The table below lists band gap and electron affinity for 7 sheets that contain bismuth, calculated with PBE in VASP. The structures had been relaxed with PBEsol beforehand.

```
crystal	band gap (eV)	electron affinity (eV)
Bi3Sb3Te2Se3S4	0.8	4.77
AgBiCl4	1.7	4.51
BiSbTeSeS	1.0	4.70
Bi4Sb2Se9	0.7	4.91
BiSbTeSe2	0.9	4.66
NaAgBi2Cl8	1.7	4.56
NaBiCl4	2.9	4.64
```

Of all entries, Bi4Sb2Se9 has the largest electron affinity, at 4.91 eV. AgBiCl4 has the smallest, at 4.51 eV. There is an inverse tendency between band gap and electron affinity. Where the band gap is larger, the electron affinity is mostly smaller. Compare NaBiCl4 with AgBiCl4: band gap 2.9 eV against 1.7 eV, so NaBiCl4 has the larger band gap. Its electron affinity, 4.64 eV, is still larger than the 4.51 eV of AgBiCl4.